## Change in volume per atom, distance to the site's neighbours and substitution energy in oxygen-doped crystals that contain nitrogen

Calculations with PBE in VASP gave the change in volume per atom, distance to the site's neighbours and substitution energy of 13 oxygen-doped crystals that contain nitrogen. The table shows the results.

```json
[
  {"crystal": "V2SiS2N2", "crystal structure": "P-6m2", "defect": "O-doped, −2.4% biaxial strain in the (0001) plane, cell of 28 atoms", "change in volume (%)": -1.47, "mean distance to neighbours (Å)": 1.740, "substitution energy (eV)": 0.4},
  {"crystal": "ScN", "crystal structure": "rock salt", "defect": "O-doped, cell of 32 atoms", "change in volume (%)": -0.29, "mean distance to neighbours (Å)": 2.295, "substitution energy (eV)": -3.2},
  {"crystal": "ScAlInN3", "crystal structure": "P3m1", "defect": "O-doped, cell of 48 atoms", "change in volume (%)": -0.16, "mean distance to neighbours (Å)": 2.269, "substitution energy (eV)": -2.6},
  {"crystal": "Ti2NCl", "crystal structure": "P-6m2", "defect": "O-doped, cell of 36 atoms", "change in volume (%)": 0.03, "mean distance to neighbours (Å)": 2.209, "substitution energy (eV)": -1.7},
  {"crystal": "ZrHfNbN3", "crystal structure": "Imm2", "defect": "O-doped, cell of 30 atoms", "change in volume (%)": 0.41, "mean distance to neighbours (Å)": 2.386, "substitution energy (eV)": -1.6},
  {"crystal": "Si3N4", "crystal structure": "P6_3/m", "defect": "O-doped, cell of 42 atoms", "change in volume (%)": 0.48, "mean distance to neighbours (Å)": 1.817, "substitution energy (eV)": 1.1},
  {"crystal": "InN", "crystal structure": "zinc blende", "defect": "O-doped, cell of 32 atoms", "change in volume (%)": 0.64, "mean distance to neighbours (Å)": 2.264, "substitution energy (eV)": -2.7},
  {"crystal": "Ga2PN", "crystal structure": "P-4m2", "defect": "O-doped, cell of 32 atoms", "change in volume (%)": 0.83, "mean distance to neighbours (Å)": 2.187, "substitution energy (eV)": -2.0},
  {"crystal": "ZnGeN2", "crystal structure": "P3m1", "defect": "O-doped, cell of 36 atoms", "change in volume (%)": 1.11, "mean distance to neighbours (Å)": 2.046, "substitution energy (eV)": -2.7},
  {"crystal": "SiGe5N8", "crystal structure": "R-3m", "defect": "O-doped, cell of 28 atoms", "change in volume (%)": 1.52, "mean distance to neighbours (Å)": 2.050, "substitution energy (eV)": -1.0},
  {"crystal": "Si3Ge3N8", "crystal structure": "Pm", "defect": "O-doped, cell of 28 atoms", "change in volume (%)": 1.60, "mean distance to neighbours (Å)": 1.868, "substitution energy (eV)": -0.1},
  {"crystal": "Ge3N4", "crystal structure": "P6_3/m", "defect": "O-doped, cell of 28 atoms", "change in volume (%)": 1.94, "mean distance to neighbours (Å)": 1.936, "substitution energy (eV)": -0.7},
  {"crystal": "AlBN2", "crystal structure": "R3m", "defect": "O-doped, cell of 32 atoms", "change in volume (%)": 7.69, "mean distance to neighbours (Å)": 2.076, "substitution energy (eV)": -1.6}
]
```

In most cases, a higher substitution energy comes with a smaller distance to the site's neighbours. O-doped ZrHfNbN3 and O-doped ZnGeN2 go against this trend. O-doped ZrHfNbN3 has the higher substitution energy of the two, −1.6 eV against −2.7 eV. Yet its distance to the site's neighbours is larger: 2.386 Å against 2.046 Å. Crystals that contain silicon number 4. On average their substitution energy is 0.1 eV, against −2.1 eV for the others. Of all crystals here, O-doped Si3N4 has the highest substitution energy, with 1.1 eV. At the other end is O-doped ScN, with −3.2 eV. The defects are neutral. Their energies are for atoms exchanged with the pure elements.